Listed here are 9 crystals of space group C2/m together with their band gaps, which were obtained from r2SCANh calculations in the unnamed plane-wave code. All crystal structures were relaxed beforehand with PBEsol. Unlike the other columns, the mean atomic mass comes from the formula alone, not from the calculations.

| crystal | mean atomic mass (u) | band gap (eV) |
|---|---|---|
| Si | 28.1 | 0.8 |
| Sr4TaRhO8 | 54.5 | 1.7 |
| Sc4InN5 | 36.5 | 1.7 |
| BaSrCd4P4 | 79.8 | 1.8 |
| Cs2CuAuO2 | 93.1 | 2.0 |
| ScInN2 | 46.9 | 2.6 |
| GaInO3 | 46.5 | 3.2 |
| Ca2Ti2MnO8 | 27.6 | 3.7 |
| MgZnO2 | 30.4 | 3.9 |

At the upper end of the range of band gap lies MgZnO2 with 3.9 eV, and at the lower end Si with 0.8 eV. Comparing the mean atomic mass with the band gap across the table reveals no systematic trend. For Si and Ca2Ti2MnO8, the mean atomic mass is nearly identical (28.1 u and 27.6 u), whereas the band gap differs markedly (0.8 eV and 3.7 eV). Splitting the table into the 5 crystals that contain oxygen and the rest gives mean values of band gap of 2.9 eV and 1.7 eV, respectively.

Whether each of these crystals can actually be made is not shown by such calculations. Some are known only on paper.